For 10 crystals of four elements, the density of states near the Fermi level, net spin moment per atom and degree of spin polarisation near the Fermi level were calculated with r2SCAN in VASP 6.6.1. The results are listed in the table below. The structures used here come from an earlier relaxation with PBEsol. Unlike the calculated properties, the mean atomic mass requires nothing beyond the formula.

```
crystal     structure  DOS within 0.2 eV of the Fermi level (states/eV per atom)  net moment per atom (μB)  degree of spin polarisation (%)  mean atomic mass (u)
Mn4PbTe4Se        R3m                                                        0.1                     1.996                            65.94                 101.6
MnFeNiPd         Pmm2                                                        0.6                     1.969                            52.99                  69.0
MnFeCo2Ni4      P-4m2                                                        0.7                     1.543                            56.67                  57.9
MnNiPdPt         Pmmm                                                        0.6                     1.312                            21.07                 103.8
BaMnSbF        P4/nmm                                                        0.4                     1.117                            44.43                  83.3
FeCoNi3Pt3      P-4m2                                                        0.7                     1.083                            62.31                 109.5
Co2NiPt4Ir     P4/mmm                                                        0.7                     0.748                            23.76                 143.6
CrW2CN2          Imm2                                                        0.4                     0.454                            29.16                  76.6
TiAlInP3         P3m1                                                        0.3                     0.167                            92.04                  47.1
CoRu3Si3Ge         Pm                                                        0.5                     0.100                            23.09                  64.9
```

Sorted by degree of spin polarisation near the Fermi level, the crystals show no systematic order in net spin moment per atom.